The table below lists the band gap, formation energy and volume per atom of 10 crystals that contain boron, all calculated with LDA in VASP 6.6.1. As a rule, LDA underestimates volumes slightly, which makes the calculated densities slightly too high.

```
crystal       structure  band gap (eV)  formation energy (eV/atom)  volume per atom (Å³)
Lu2FeNi3B4C2       C222            0.0                       −0.56                 10.01
Rh3OsB8            Amm2            0.0                       −0.15                  8.93
Al3B3Sb5P          P3m1            0.0                        0.20                 21.50
LaLu3B            Pm-3m            0.0                        0.04                 24.09
AlBSbAs             R3m            0.0                        0.26                 18.81
B2SbP               R3m            0.3                        0.13                 14.44
AlBPN               R3m            0.6                       −0.94                 11.25
AlCu2BSe4           I-4            1.5                       −0.37                 18.45
AlBN2             P-62m            2.3                       −1.17                 10.56
BN                 Fmm2            3.2                       −1.54                  8.77
```

The band gap and the formation energy are broadly linked in an inverse way, in that crystals with a larger band gap mostly show a lower formation energy. Compare B2SbP and Lu2FeNi3B4C2: the band gap is larger for B2SbP (0.3 eV, against 0.0 eV), while the formation energy is higher (0.13 eV/atom, against −0.56 eV/atom). Of the crystals in the table, 3 contain nitrogen. Their mean band gap is 2.0 eV, against 0.3 eV for the others.